## Calculated density of states near the Fermi level, band gap, mean nearest-neighbour distance and surface energy of films with (11-20) faces

We calculated the density of states near the Fermi level, band gap, mean nearest-neighbour distance and surface energy of 10 films with (11-20) faces with PBE, using the unnamed code, and the results are listed below.

| crystal | crystal structure | film | DOS within 0.2 eV of the Fermi level (states/eV per atom) | band gap (eV) | mean nearest-neighbour distance (Å) | surface energy (J/m²) |
|---|---|---|---|---|---|---|
| TiTaC2(11-20) | R-3m | 6.2 Å | 0.59 | 0.00 | 2.086 | 3.53 |
| TaMoCN(11-20) | P3m1 | 4.4 Å | 0.42 | 0.00 | 2.102 | 2.73 |
| CoPtSi4(11-20) | R-3m | 7.8 Å | 0.42 | 0.00 | 2.349 | 1.34 |
| MoP(11-20) | NiAs type | 12.9 Å | 0.59 | 0.00 | 2.401 | 1.68 |
| Co3Ge2(11-20) | P-6m2 | 3.9 Å | 1.26 | 0.00 | 2.415 | 1.30 |
| FeCo(11-20) | R-3m | 5.1 Å | 1.18 | 0.00 | 2.424 | 2.36 |
| Zn2Cu5(11-20) | R-3m | 3.9 Å | 0.38 | 0.00 | 2.499 | 1.35 |
| AuPtSn2(11-20) | P-3m1 | 6.4 Å | 0.59 | 0.00 | 2.725 | 0.76 |
| Ba2AuPtAs2(11-20) | P-6m2 | 8.9 Å | 0.60 | 0.00 | 2.742 | 0.65 |
| ScSb3Te2Se(11-20) | R3m | 10.4 Å | 0.30 | 0.00 | 2.784 | 0.14 |

If you compare pairs of crystals, the one with the higher surface energy mostly has the smaller mean nearest-neighbour distance. Compare FeCo(11-20) with CoPtSi4(11-20): FeCo(11-20) has a higher surface energy (2.36 J/m² versus 1.34 J/m²), and still its mean nearest-neighbour distance of 2.424 Å is larger than the 2.349 Å of CoPtSi4(11-20).

Zn2Cu5(11-20) is also an exception when compared with Co3Ge2(11-20). Its surface energy is higher, 1.35 J/m² compared with 1.30 J/m², while its mean nearest-neighbour distance is larger, 2.499 Å compared with 2.415 Å. The mean nearest-neighbour distance ranges from 2.086 Å for TiTaC2(11-20) up to 2.784 Å for ScSb3Te2Se(11-20).